Computed maximum atomic spin moment and gap between filled and empty levels for chlorine-doped crystals

For 6 chlorine-doped crystals, the maximum atomic spin moment and gap between filled and empty levels were calculated with r2SCAN+rVV10 using the unnamed plane-wave code. The results are tabulated below. Geometry: relaxed with r2SCAN prior to the calculations recorded here.

```
crystal     crystal structure                      defect  max. spin moment of an atom (μB)  gap between filled and empty levels (eV)
Cu2ZnSnS4              Pmn2_1  Cl-doped, cell of 32 atoms                               0.2                                     0.124
Na2SO4                   Fddd  Cl-doped, cell of 28 atoms                               0.1                                     1.565
MnHO2                  P2_1/c  Cl-doped, cell of 32 atoms                               3.9                                     0.000
ZnWO4                    P2/c  Cl-doped, cell of 24 atoms                               0.3                                     0.755
CaTiGeO5                 C2/c  Cl-doped, cell of 32 atoms                               0.4                                     0.083
MgCu2SiSe4             Pmn2_1  Cl-doped, cell of 32 atoms                               0.3                                     0.670
```

Cl-doped Na2SO4 came out with the largest gap between filled and empty levels (1.565 eV), while Cl-doped MnHO2 had the smallest gap between filled and empty levels (0.000 eV). Crystals with a larger maximum atomic spin moment mostly had a smaller gap between filled and empty levels. Against this tendency, the gap between filled and empty levels of Cl-doped ZnWO4 (0.755 eV) was larger than that of Cl-doped Cu2ZnSnS4 (0.124 eV), even though Cl-doped ZnWO4 had the larger maximum atomic spin moment (0.3 μB against 0.2 μB).